Crystals that contain platinum: mean nearest-neighbour distance and minimum optical phonon frequency

Mean nearest-neighbour distance and minimum optical phonon frequency were calculated for 8 crystals that contain platinum with PBEsol in GPAW 26.7.0 and are collected below.

```
crystal      structure  mean nearest-neighbour distance (Å)  min. optical phonon at Γ (cm⁻¹)
NiPt2Ru        Heusler                                2.622                            106.9
LiTiFePt         F-43m                                2.558                            165.1
TaAlCuPt         F-43m                                2.682                            111.4
CrPtSb2          P-3m1                                2.733                            108.4
K2PtI3Br          Amm2                                2.785                             31.8
Zr2AgPt         P4/mmm                                2.879                             63.3
TiCuPt    half-Heusler                                2.494                            133.0
Au3Pt       Cu3Au type                                2.869                             96.1
```

Of all entries, LiTiFePt has the highest minimum optical phonon frequency and K2PtI3Br the lowest (165.1 cm⁻¹ and 31.8 cm⁻¹). In most rows a higher minimum optical phonon frequency goes with a smaller mean nearest-neighbour distance. Exception: LiTiFePt has the higher minimum optical phonon frequency (165.1 cm⁻¹ vs 133.0 cm⁻¹ for TiCuPt), but its mean nearest-neighbour distance is larger (2.558 Å vs 2.494 Å).